## Crystals of three elements: Fermi velocity and mean nearest-neighbour distance

This table covers 9 crystals of three elements. Its columns give the Fermi velocity and mean nearest-neighbour distance, computed with PBEsol using Quantum ESPRESSO.

| crystal | structure | mean Fermi velocity (×10⁵ m/s) | mean nearest-neighbour distance (Å) |
|---|---|---|---|
| VGaNi2 | Heusler | 2.29 | 2.48 |
| VSnH | P-6m2 | 2.66 | 2.17 |
| TaCo2Rh | P4/mmm | 3.14 | 2.60 |
| TaAl2Ni | I-4m2 | 3.36 | 2.67 |
| HfWN2 | P4/mmm | 6.21 | 2.20 |
| Ag2SeS | R-3m | 7.21 | 2.62 |
| AuSbS2 | R-3m | 7.36 | 2.69 |
| NiAg2Sn | F-43m | 8.02 | 2.75 |
| In2CuAu | P-3m1 | 10.23 | 2.65 |

Now compare the Fermi velocity with the mean nearest-neighbour distance. Crystals whose Fermi velocity is higher mostly have a larger mean nearest-neighbour distance too. This is a tendency, not a strict rule. Not every pair follows this. For HfWN2, the Fermi velocity is 6.21 ×10⁵ m/s, above the 3.14 ×10⁵ m/s of TaCo2Rh. But the mean nearest-neighbour distance of HfWN2 is 2.20 Å, which is smaller than the 2.60 Å of TaCo2Rh. Likewise for Ag2SeS compared with TaAl2Ni. The higher Fermi velocity belongs to Ag2SeS, with 7.21 ×10⁵ m/s against 3.36 ×10⁵ m/s. Its mean nearest-neighbour distance should then follow the tendency. Instead it is smaller, with 2.62 Å against 2.67 Å for TaAl2Ni.